The lattice parameter a, band gap and formation energy of crystals of space group P-43m that contain phosphorus

We computed the lattice parameter a, band gap and formation energy of 14 crystals of space group P-43m that contain phosphorus at the PBE level in the unnamed plane-wave code, and the table gathers the values.

| crystal | a (Å) | band gap (eV) | formation energy (eV/atom) |
|---|---|---|---|
| In4PN3 | 5.28 | 0.000 | 0.16 |
| Ga3InP4 | 5.62 | 1.047 | -0.36 |
| Y3ZnTlP4 | 6.49 | 1.059 | -0.83 |
| Mg3As2P4 | 5.91 | 0.000 | -0.13 |
| Zn4Cu4AsP3 | 5.74 | 0.000 | -0.06 |
| GaIn3P4 | 5.85 | 0.620 | -0.27 |
| Ga4PN3 | 4.80 | 0.000 | -0.24 |
| Cd4Cu4AsP3 | 6.08 | 0.000 | 0.08 |
| In4As3P | 6.13 | 0.000 | -0.24 |
| AlIn3P4 | 5.84 | 1.066 | -0.33 |
| Zn3As2P4 | 5.73 | 0.000 | 0.09 |
| Na4Zn4AsP3 | 6.19 | 0.288 | -0.27 |
| Mg4Cu4AsP3 | 5.89 | 0.501 | -0.36 |
| Cu4Sn4AsP3 | 6.35 | 0.000 | 0.29 |

Looking at the lattice parameter a, the largest value belongs to Y3ZnTlP4 (6.49 Å) and the smallest to Ga4PN3 (4.80 Å). Comparing the formation energy with the lattice parameter a, no clear trend emerges across these crystals. Of the crystals listed, 3 contain gallium. Their lattice parameter a averages 5.42 Å, against 5.97 Å for the remaining ones.